### Results for films that contain silicon, surface energy and mean nearest-neighbour distance

The table below gives the surface energy and mean nearest-neighbour distance of 12 films that contain silicon, all calculated with MACE-MPA-0 in MACE.

```
crystal        crystal structure    film  surface energy (J/m²)  mean nearest-neighbour distance (Å)
SiC(010)                      Cm   5.6 Å                  0.800                                1.644
NiPdSi2(110)                Pmm2   6.8 Å                  0.880                                2.379
Pt2SiGe(010)              P2_1/m   7.3 Å                  1.211                                2.431
CoNiSi2(001)                P2_1   4.4 Å                  1.376                                2.309
PdPtSi2(010)              Pmn2_1  11.1 Å                  1.485                                2.434
NdRh2Si2(100)             I4/mmm   6.1 Å                  1.515                                2.525
TiSiO4(100)               Pmn2_1   4.2 Å                  1.615                                1.729
ZrCuSiP(100)              P4/nmm   7.1 Å                  1.631                                2.433
HfSi2(001)                  Cmcm   3.6 Å                  1.641                                2.507
WSiGe(010)                  Pmmn   8.1 Å                  1.705                                2.590
ZrSi(010)                   Cmcm  19.9 Å                  1.869                                2.596
Ta2WSi6(001)                C222  13.1 Å                  2.054                                2.578
```

As a tendency, a higher surface energy goes with a larger mean nearest-neighbour distance. Not every pair follows the tendency. TiSiO4(100) has a higher surface energy than Pt2SiGe(010) (1.615 J/m² against 1.211 J/m²), yet its mean nearest-neighbour distance of 1.729 Å is smaller than the 2.431 Å of Pt2SiGe(010). The surface energy ranges from 0.800 J/m² for SiC(010) to 2.054 J/m² for Ta2WSi6(001).